Calculated with PBEsol in VASP: maximum atomic spin moment and substitution energy of 11 point defects in crystals that contain iron.

| crystal | crystal structure | defect | max. spin moment of an atom (μB) | substitution energy (eV) |
|---|---|---|---|---|
| CaFeP2O7 | P-1 | Si-doped, cell of 44 atoms | 3.8 | -1.29 |
| FeIr4 | I4/m | Al-doped, cell of 30 atoms | 2.4 | -1.23 |
| Fe2CoNi2 | I4/mmm | Ga-doped, cell of 25 atoms | 2.4 | -0.95 |
| Ga2FeS4 | – | Cu-doped, sheet, cell of 28 atoms | 3.0 | -0.02 |
| Fe3Ni13 | P-6m2 | Co-doped, cell of 48 atoms | 2.8 | -0.01 |
| MnFe2Si | Heusler | Ru-doped, cell of 32 atoms | 2.4 | 0.11 |
| Fe | bcc | Sb-doped, cell of 32 atoms | 2.2 | 0.36 |
| Al2Fe3Si3 | P-1 | As-doped, cell of 32 atoms | 0.2 | 1.23 |
| Fe5SiB2 | I4/mcm | Ga-doped, cell of 32 atoms | 1.9 | 1.25 |
| AlFe3 | Fm-3m | In-doped, cell of 32 atoms | 2.4 | 1.71 |
| FeP | Pnma | Te-doped, +4.5% biaxial strain in the (001) plane, cell of 32 atoms | 0.8 | 1.92 |

Crystals with a higher substitution energy mostly have a smaller maximum atomic spin moment. The tendency does not always hold. For Co-doped Fe3Ni13, the substitution energy is higher than for Al-doped FeIr4 (-0.01 eV against -1.23 eV), and still its maximum atomic spin moment is larger (2.8 μB against 2.4 μB). Te-doped FeP has the highest substitution energy in the table, 1.92 eV. Si-doped CaFeP2O7 has the lowest, -1.29 eV. The defects are neutral. Their energies refer to atoms exchanged with the pure elements.